# Calculated substitution energy and maximum gap near the Fermi level for oxygen-doped crystals

Below are substitution energy and maximum gap near the Fermi level of 8 oxygen-doped crystals. All values were calculated with r2SCAN using VASP 6.6.1.

```
crystal    crystal structure                            defect  substitution energy (eV)  max. gap near the Fermi level (eV)
LiHF2                   R-3m         O-doped, cell of 32 atoms                      4.25                                7.33
GaB2N3                  Imm2         O-doped, cell of 30 atoms                      0.69                                2.84
Li5NCl2                 R-3m         O-doped, cell of 32 atoms                     −1.85                                2.66
AlBN2                     Pm         O-doped, cell of 32 atoms                     −1.14                                2.09
SnS2                       –  O-doped, sheet, cell of 36 atoms                     −1.49                                1.89
YScAlInN4                 Cm         O-doped, cell of 32 atoms                     −2.15                                1.81
Ba2MgP2                 Ibam         O-doped, cell of 30 atoms                     −1.18                                1.01
GaInN2                   R3m         O-doped, cell of 28 atoms                     −2.11                                0.47
```

Of all entries, O-doped LiHF2 reaches the largest maximum gap near the Fermi level (7.33 eV), while O-doped GaInN2 has the smallest (0.47 eV). Crystals with a higher substitution energy mostly have a larger maximum gap near the Fermi level as well. The trend breaks for O-doped Ba2MgP2 and O-doped Li5NCl2. Although the substitution energy of O-doped Ba2MgP2 is higher, at −1.18 eV against −1.85 eV, its maximum gap near the Fermi level of 1.01 eV is smaller than the 2.66 eV of O-doped Li5NCl2.

All defects are taken as neutral, and the energies refer to atoms exchanged with the pure elements.